Using UPET with PET-OMat-S, the elastic constant C44 and minimum optical phonon frequency were calculated for 10 crystals of four elements, and the table below presents them side by side. Mean atomic mass is included for comparison, but it comes from the formula and not from the calculations.

```
crystal,structure,mean atomic mass (u),C44 (GPa),min. optical phonon at Γ (cm⁻¹)
GaAg3Pd3Sb,R3m,104,8.53,32.6
KAg2BN2,I4/mmm,49,9.30,-34.3
Mg8Te3Se4S,P3m1,58,11.85,19.1
Pb4TeSe2S,R3m,143,35.04,18.4
CaCdFe4O8,R3m,36,40.11,110.9
Lu6AlGaC2,P4/mmm,117,68.06,58.4
CuAgIrRu,P4mm,116,85.95,85.7
MnFe2CoNi8,P4mm,58,132.98,111.8
Ta2W3CN4,P3m1,98,153.08,65.1
Ta4WCN4,P3m1,98,166.88,72.1
```

Ta4WCN4 stands out with an elastic constant C44 of 166.88 GPa, the highest in the table, while the elastic constant C44 of GaAg3Pd3Sb, at 8.53 GPa, is the lowest. A general trend links the two properties, in that a higher minimum optical phonon frequency usually comes with a higher elastic constant C44. A counterexample is provided by CaCdFe4O8, whose minimum optical phonon frequency of 110.9 cm⁻¹ is higher than the 65.1 cm⁻¹ of Ta2W3CN4, while its elastic constant C44 (40.11 GPa) is nevertheless lower than the 153.08 GPa of Ta2W3CN4. A mean elastic constant C44 of 129.34 GPa is found for the 3 crystals that contain carbon, against 46.25 GPa for all the rest. CaCdFe4O8 and MnFe2CoNi8 have nearly the same minimum optical phonon frequency, 110.9 cm⁻¹ and 111.8 cm⁻¹, yet their elastic constant C44 differs clearly, at 40.11 GPa and 132.98 GPa respectively. By convention, imaginary phonon frequencies are written in the table as negative numbers, and a structure that has them is not stable in the form shown.